The band gap, volume per atom and density given here for 7 crystals of space group Pa-3 that contain nitrogen were calculated, with PBEsol as the method and VASP 6.6.1 as the code. Unlike the other columns, the mean atomic mass is simply worked out from the formula.

\begin{tabular}{lrrrr}
\hline
crystal & mean atomic mass (u) & band gap (eV) & volume per atom (Å³) & density (g/cm³) \\
\hline
PtN2 & 74.4 & 1.6 & 9.21 & 13.40 \\
GeN2 & 33.5 & 2.4 & 8.56 & 6.50 \\
ZnN2O6 & 21.0 & 3.4 & 11.69 & 2.99 \\
AlN & 20.5 & 2.2 & 10.01 & 3.40 \\
MnN2O6 & 19.9 & 1.3 & 12.41 & 2.66 \\
SiN2 & 18.7 & 5.1 & 7.31 & 4.25 \\
MgN2O6 & 16.5 & 3.8 & 11.99 & 2.28 \\
\hline
\end{tabular}

Of all entries, PtN2 has the highest density (13.40 g/cm³), while MgN2O6 has the lowest (2.28 g/cm³). In most cases, the crystal with the larger volume per atom has the lower density. Compare PtN2 and SiN2: PtN2 has a larger volume per atom, 9.21 Å³ against 7.31 Å³, and still its density of 13.40 g/cm³ is higher than the 4.25 g/cm³ of SiN2. The higher density of PtN2 comes from its heavier atoms. The mean atomic mass is 74.4 u for PtN2 and 18.7 u for SiN2, and this outweighs the larger volume per atom of PtN2, because density is mean atomic mass divided by volume per atom.